Calculated surface energy and work function of films with (001) faces

Unnamed-code calculations with r2SCAN provided the surface energy and work function of the 12 films with (001) faces in the table.

<table>
<tr><th>crystal</th><th>crystal structure</th><th>film</th><th>surface energy (J/m²)</th><th>work function (eV)</th></tr>
<tr><td>InP(001)</td><td>rock salt</td><td>16.4 Å</td><td>0.47</td><td>4.72</td></tr>
<tr><td>NiSbS(001)</td><td>P2_13</td><td>8.8 Å</td><td>0.50</td><td>4.70</td></tr>
<tr><td>Y5AuTe4(001)</td><td>I4/m</td><td>6.1 Å</td><td>0.54</td><td>3.25</td></tr>
<tr><td>NiRuGe2(001)</td><td>P2_1</td><td>4.7 Å</td><td>1.11</td><td>4.74</td></tr>
<tr><td>NbC(001)</td><td>rock salt</td><td>4.5 Å</td><td>1.65</td><td>3.28</td></tr>
<tr><td>Pd(001)</td><td>fcc</td><td>13.7 Å</td><td>1.74</td><td>5.11</td></tr>
<tr><td>TiC(001)</td><td>rock salt</td><td>4.3 Å</td><td>1.91</td><td>3.75</td></tr>
<tr><td>Co2PtSi6(001)</td><td>Immm</td><td>11.5 Å</td><td>1.95</td><td>4.98</td></tr>
<tr><td>Pt(001)</td><td>fcc</td><td>5.9 Å</td><td>2.08</td><td>5.74</td></tr>
<tr><td>W2MoSi6(001)</td><td>C222</td><td>19.8 Å</td><td>2.10</td><td>4.16</td></tr>
<tr><td>ZrSi(001)</td><td>Pnma</td><td>10.6 Å</td><td>2.39</td><td>3.89</td></tr>
<tr><td>ThB12(001)</td><td>Fm-3m</td><td>7.6 Å</td><td>3.66</td><td>4.97</td></tr>
</table>

The surface energy does not vary in any consistent way with the work function among these crystals. Although their work function is almost equal, 4.98 eV for Co2PtSi6(001) and 4.97 eV for ThB12(001), the two differ clearly in surface energy: 1.95 J/m² against 3.66 J/m².